**Band gaps of crystals of 5 elements**

For 14 crystals of 5 elements, the table reports the band gaps, computed at the LDA level in GPAW 26.7.0. The geometries used here were obtained from an earlier relaxation with r2SCAN. The mean atomic mass is determined by the formula and is therefore independent of the method used.

| crystal | structure | band gap (eV) | mean atomic mass (u) |
|---|---|---|---|
| Al8SiCS2N4 | Amm2 | 0.000 | 23.51 |
| ZnCdSiGeO6 | Pc | 2.108 | 37.45 |
| KSrZrNbO6 | P4/nmm | 0.968 | 40.68 |
| InCuGeSnO6 | R3 | 0.000 | 46.57 |
| BaCaCoWO6 | F-43m | 0.000 | 51.62 |
| Al3GaIn2As3N3 | Cm | 0.000 | 53.92 |
| Al2Ga3SbAs3N3 | P31m | 0.000 | 54.31 |
| Al2Cu2TeSeS2 | P1 | 1.120 | 56.47 |
| Al3Ga3SbAs3P2 | Cm | 0.679 | 58.22 |
| SnPbSb2Cl2O4 | Amm2 | 1.716 | 70.43 |
| AlGaIn4As3P3 | Cm | 0.156 | 72.81 |
| Cd2Bi2S4IBr | Cm | 1.530 | 97.78 |
| MgZnCd2Hg2Te6 | C2 | 0.268 | 123.44 |
| CdHg5Te2Se2S2 | C2 | 0.000 | 132.72 |

Averaged over the 3 crystals that contain nitrogen, the band gap is 0.000 eV, while the remaining crystals average 0.777 eV. The mean atomic mass does not follow the band gap in any evident way within this set.

It should be kept in mind that LDA generally gives band gaps below the measured ones.